For each of 9 crystals that contain bismuth, longitudinal speed of sound, Young's modulus and density are given. These were obtained with PET-OMAD-S, run in UPET 0.3.1.

| crystal | structure | longitudinal speed of sound (km/s) | Young's modulus (GPa) | density (g/cm³) |
|---|---|---|---|---|
| Ga8Bi2SbP5 | R3m | 4.216 | 72.4 | 5.504 |
| Cs2AgBiI6 | P4/mmm | 2.425 | 22.3 | 5.100 |
| InBi | P4/mmm | 2.468 | 23.5 | 9.463 |
| V4AgBiO12 | P-1 | 4.139 | 63.4 | 4.420 |
| Sc4BiSb3 | Pm-3m | 4.268 | 91.6 | 6.300 |
| Tl2Bi2TeSe3 | Cm | 2.671 | 45.6 | 8.288 |
| Li3Bi | P6_3/mmc | 3.271 | 45.5 | 4.632 |
| K5Ca2Bi3 | I4/mmm | 2.784 | 24.2 | 3.736 |
| Pd2SnBi | P-6m2 | 3.575 | 69.7 | 10.753 |

The highest longitudinal speed of sound is found for Sc4BiSb3 (4.268 km/s), the lowest for Cs2AgBiI6 (2.425 km/s). A higher Young's modulus mostly goes with a higher longitudinal speed of sound here. Against this trend, the longitudinal speed of sound of Tl2Bi2TeSe3 (2.671 km/s) is lower than that of Li3Bi (3.271 km/s), even though the Young's modulus of Tl2Bi2TeSe3 (45.6 GPa) is higher than that of Li3Bi (45.5 GPa).